Crystals of space group Pm-3m that contain nitrogen: elastic constant C12, Poisson's ratio and lattice parameter a

For 9 crystals of space group Pm-3m that contain nitrogen, elastic constant C12, Poisson's ratio and lattice parameter a were calculated with PBE in CP2K 2026.2 and are tabulated below.

| crystal | C12 (GPa) | Poisson's ratio | a (Å) |
|---|---|---|---|
| Hf4C3N | 105 | 0.1822 | 4.61 |
| Sc3TlN | 53 | 0.1993 | 4.47 |
| Ca3GeN | 34 | 0.2245 | 4.86 |
| ZrHf3N4 | 111 | 0.2545 | 4.54 |
| TiGa3N4 | 150 | 0.2807 | 4.31 |
| Zr3InN4 | 115 | 0.2883 | 4.66 |
| Hf3InN4 | 118 | 0.2893 | 4.59 |
| RhRu3N | 161 | 0.2905 | 4.00 |
| Ti3TlN | 136 | 0.3891 | 4.22 |

Where the lattice parameter a is larger, the elastic constant C12 is usually lower. Zr3InN4 and Sc3TlN run against this trend. The lattice parameter a of Zr3InN4 is larger (4.66 Å against 4.47 Å), but its elastic constant C12 is higher (115 GPa against 53 GPa). Ca3GeN has the largest lattice parameter a (4.86 Å), RhRu3N the smallest (4.00 Å).